The following table gathers 8 films with (11-20) faces. For each of them, the minimum direct gap, electron affinity and surface energy were obtained by calculation with PBE in VASP.

```json
[
  {"crystal": "Si3PbC4(11-20)", "crystal structure": "P3m1", "film": "8.1 Å", "minimum direct gap (eV)": 0.32, "electron affinity (eV)": 3.94, "surface energy (J/m²)": 1.0},
  {"crystal": "AlGaB2N4(11-20)", "crystal structure": "P3m1", "film": "7.2 Å", "minimum direct gap (eV)": 2.09, "electron affinity (eV)": 2.99, "surface energy (J/m²)": 0.7},
  {"crystal": "RbLuSO(11-20)", "crystal structure": "R3m", "film": "5.5 Å", "minimum direct gap (eV)": 2.00, "electron affinity (eV)": 2.22, "surface energy (J/m²)": 0.4},
  {"crystal": "Al2InSb2As(11-20)", "crystal structure": "P3m1", "film": "8.7 Å", "minimum direct gap (eV)": 1.18, "electron affinity (eV)": 3.97, "surface energy (J/m²)": 0.4},
  {"crystal": "GeTe(11-20)", "crystal structure": "R3m", "film": "10.5 Å", "minimum direct gap (eV)": 0.68, "electron affinity (eV)": 4.19, "surface energy (J/m²)": 0.3},
  {"crystal": "CdPbSeS(11-20)", "crystal structure": "R3m", "film": "6.3 Å", "minimum direct gap (eV)": 1.65, "electron affinity (eV)": 3.72, "surface energy (J/m²)": 0.3},
  {"crystal": "TlBiSe2(11-20)", "crystal structure": "R-3m", "film": "4.3 Å", "minimum direct gap (eV)": 1.69, "electron affinity (eV)": 3.29, "surface energy (J/m²)": 0.2},
  {"crystal": "ZnHg4Se5(11-20)", "crystal structure": "R3m", "film": "6.5 Å", "minimum direct gap (eV)": 0.83, "electron affinity (eV)": 4.60, "surface energy (J/m²)": 0.2}
]
```

As a broad tendency, the crystals with the larger minimum direct gap are those with the smaller electron affinity, but the tendency admits exceptions. ZnHg4Se5(11-20) is an exception: its minimum direct gap is larger than that of Si3PbC4(11-20) (0.83 eV against 0.32 eV), yet its electron affinity is larger, 4.60 eV against 3.94 eV. Of all the crystals in the table, ZnHg4Se5(11-20) has the largest electron affinity, 4.60 eV, and RbLuSO(11-20) the smallest, 2.22 eV.